Computed maximum zone-centre phonon frequency without LO shift and minimum optical phonon frequency for crystals of space group I4/mcm

Listed here are 12 crystals of space group I4/mcm with their maximum zone-centre phonon frequency without LO shift and minimum optical phonon frequency, calculated with PET-OMat-S in UPET 0.3.1.

```
crystal    max. phonon at Γ, no LO shift (cm⁻¹)  min. optical phonon at Γ (cm⁻¹)
MgMnO3                                   790.13                           −280.3
Co2Ag                                    298.31                            −90.3
BePbS2                                   477.21                            −57.9
KPb2Br5                                  143.11                             19.7
CuSi2                                    303.53                             39.3
La3In4Cl                                 185.90                             51.8
Mg2Ni                                    280.90                             57.1
In2Ni                                    193.01                             64.1
Ta2Ir                                    246.70                             67.8
VMo4Si2Ge                                401.84                            119.2
Ti2Ni                                    305.80                            119.4
Mn2P                                     493.00                            167.3
```

Of all entries, Mn2P has the highest minimum optical phonon frequency (167.3 cm⁻¹). MgMnO3 has the lowest (−280.3 cm⁻¹). The minimum optical phonon frequency shows no clear trend with the maximum zone-centre phonon frequency without LO shift. A negative entry in the phonon table marks an imaginary frequency. The corresponding structure is therefore not stable in the form shown.